A computational survey of volume per atom and bulk modulus in crystals that contain sulfur

This table collects SevenNet-0 results for the volume per atom and bulk modulus of 14 crystals that contain sulfur. I performed the calculations with SevenNet 0.13.0.

```
crystal          structure  volume per atom (Å³)  bulk modulus (GPa)
In2Se2S                 Cm                 30.37                16.2
Al3GaTe2Se2S2           P1                 28.48                19.6
ThRbCuS3              Cmcm                 26.72                28.3
NaBiSeS             Pmn2_1                 25.32                33.5
GeSn3TeS7              R3m                 24.53                34.4
Al3GaCd2S8              C2                 23.45                35.7
BaPbSeS                R3m                 31.98                40.3
Pb2SeS              P4/mmm                 28.57                46.5
CdS            zinc blende                 26.22                51.0
K2TaNbS6            P4/mmm                 22.77                67.3
LuHS                P4/nmm                 14.43                89.5
Y2PS                P4/mmm                 22.03                90.4
YS               rock salt                 21.27                92.6
CoS              rock salt                 12.80               141.2
```

I find the highest bulk modulus for CoS and the lowest for In2Se2S, at 141.2 GPa and 16.2 GPa respectively. Crystals with a larger volume per atom tend to have a lower bulk modulus. Compare BaPbSeS and ThRbCuS3. The volume per atom of BaPbSeS is larger (31.98 Å³ against 26.72 Å³), but its bulk modulus is higher (40.3 GPa against 28.3 GPa), contrary to the tendency. Likewise, the volume per atom of Pb2SeS (28.57 Å³) is larger than that of NaBiSeS (25.32 Å³), while the bulk modulus of Pb2SeS (46.5 GPa) is higher than that of NaBiSeS (33.5 GPa).